## Data on lead-doped crystals: distance to the site's neighbours, maximum gap near the Fermi level and substitution energy

Below are the distance to the site's neighbours, maximum gap near the Fermi level and substitution energy of 10 lead-doped crystals. All values come from r2SCAN+D3(BJ) calculations run in VASP.

| crystal | crystal structure | defect | mean distance to neighbours (Å) | max. gap near the Fermi level (eV) | substitution energy (eV) |
|---|---|---|---|---|---|
| Bi2BrClO2 | P4mm | Pb-doped, cell of 24 atoms | 2.39 | 2.22 | 1.232 |
| SbI3 | R-3 | Pb-doped, cell of 32 atoms | 3.18 | 2.30 | −0.191 |
| ScAlSe3 | P3m1 | Pb-doped, cell of 35 atoms | 2.83 | 1.96 | 2.240 |
| BiSbTe2S | R3m | Pb-doped, cell of 35 atoms | 3.07 | 0.49 | −0.170 |
| BiSBr | Pnma | Pb-doped, cell of 24 atoms | 2.89 | 2.18 | 0.865 |
| BiSI | Pnma | Pb-doped, cell of 24 atoms | 2.83 | 2.05 | 0.714 |
| Sb2S3 | C2/m | Pb-doped, cell of 30 atoms | 2.75 | 1.12 | 0.034 |
| Sb2Te2Se | R-3m | Pb-doped, cell of 35 atoms | 3.11 | 0.26 | −0.366 |
| GaSe | P-6m2 | Pb-doped, cell of 32 atoms | 2.75 | 0.32 | 1.956 |
| SbBr3 | R-3 | Pb-doped, cell of 32 atoms | 3.02 | 2.72 | 0.039 |

A larger distance to the site's neighbours is, as a rule, accompanied by a lower substitution energy. The tendency does not hold for Pb-doped BiSBr and Pb-doped Sb2S3. Although the distance to the site's neighbours of Pb-doped BiSBr, 2.89 Å, is larger than that of Pb-doped Sb2S3, 2.75 Å, its substitution energy of 0.865 eV is higher than the 0.034 eV of Pb-doped Sb2S3. Another case runs against the trend: Pb-doped ScAlSe3 has a larger distance to the site's neighbours than Pb-doped Bi2BrClO2 (2.83 Å and 2.39 Å), but the substitution energy of Pb-doped ScAlSe3 is higher, with 2.240 eV against 1.232 eV. The mean distance to the site's neighbours is 3.03 Å for the 5 crystals that contain antimony and 2.74 Å for the others. At 3.18 Å, the distance to the site's neighbours of Pb-doped SbI3 is the largest in the table. The smallest is that of Pb-doped Bi2BrClO2, at 2.39 Å.

The energies listed are for neutral defects. The pure elements serve as the source and sink of exchanged atoms.